# Results for crystals of space group Pna2_1: refractive index, lattice parameter b and lattice parameter c

The table lists 10 crystals of space group Pna2_1 together with their refractive index, lattice parameter b and lattice parameter c. All values were calculated with PBEsol in VASP 6.6.1.

| crystal | long-wavelength refractive index | b (Å) | c (Å) |
|---|---|---|---|
| LiGaO2 | 1.825 | 6.37 | 5.0163 |
| MgSiAs2 | 3.190 | 8.33 | 6.5967 |
| MgSiP2 | 2.971 | 8.05 | 6.3238 |
| MgGeN2 | 2.235 | 6.62 | 5.1738 |
| CdP2 | 3.160 | 5.39 | 5.1612 |
| MgSiN2 | 2.093 | 6.47 | 4.9939 |
| SiO2 | 1.493 | 7.07 | 5.0595 |
| ZnGeN2 | 2.452 | 6.41 | 5.1890 |
| LiAlO2 | 1.686 | 6.28 | 4.8894 |
| LiInSe2 | 2.442 | 8.42 | 6.8170 |

Most crystals with a higher refractive index also have a larger lattice parameter c. This is a tendency, not a strict rule. Not every pair fits. Compare CdP2 (refractive index 3.160, lattice parameter c 5.1612 Å) with LiInSe2 (refractive index 2.442, lattice parameter c 6.8170 Å). The refractive index is higher for CdP2, and yet the lattice parameter c is smaller. The series MgSiN2 2.093, MgSiP2 2.971, MgSiAs2 3.190 follows one element down its group. Step by step, the refractive index rises. The highest refractive index in this set belongs to MgSiAs2, and the lowest refractive index belongs to SiO2. Their values are 3.190 and 1.493.